This table covers 7 point defects in crystals that contain aluminium. Their defect formation energy, maximum shift of a host atom and outward shift of the neighbours come from PBEsol calculations run in VASP 6.6.1.

| crystal | crystal structure | defect | defect formation energy (eV) | max. shift of a host atom (Å) | mean outward shift of neighbours (Å) |
|---|---|---|---|---|---|
| Al2PN | R3m | N vacancy, cell of 27 atoms | 3.518 | 0.57 | 0.05 |
| AlIn2Sb2As | P3m1 | As-on-In antisite (next to 4 Sb), cell of 24 atoms | 1.090 | 0.03 | −0.01 |
| Al4C3 | R-3m | C vacancy (5-fold site), +1.5% biaxial strain in the (0001) plane, cell of 48 atoms | 2.640 | 0.21 | 0.02 |
| TiAl4Mo | Amm2 | Al vacancy (site 2 of 4), −1% biaxial strain in the (010) plane, cell of 35 atoms | 1.546 | 0.16 | −0.04 |
| Ti3Al8Mo | Imm2 | Ti-on-Al antisite (site 1 of 8), cell of 24 atoms | 0.058 | 0.03 | 0.00 |
| AlBN2 | R3m | B-on-Al antisite, cell of 52 atoms | −0.154 | 0.20 | −0.20 |
| AlIn3PN3 | Pm | N vacancy (site 1 of 3), cell of 31 atoms | 1.813 | 0.52 | 0.21 |

The outward shift of the neighbours ranges from −0.20 Å for the B-on-Al antisite in AlBN2 to 0.21 Å for the N vacancy in AlIn3PN3. In most pairs, the crystal with the larger outward shift of the neighbours also has the higher defect formation energy. Compare the Ti-on-Al antisite in Ti3Al8Mo with the Al vacancy in TiAl4Mo: the outward shift of the neighbours is 0.00 Å against −0.04 Å, while the defect formation energy is 0.058 eV against 1.546 eV, so the Ti-on-Al antisite in Ti3Al8Mo has the lower defect formation energy despite the larger outward shift of the neighbours. The energies describe neutral defects, with atoms exchanged with the pure elements.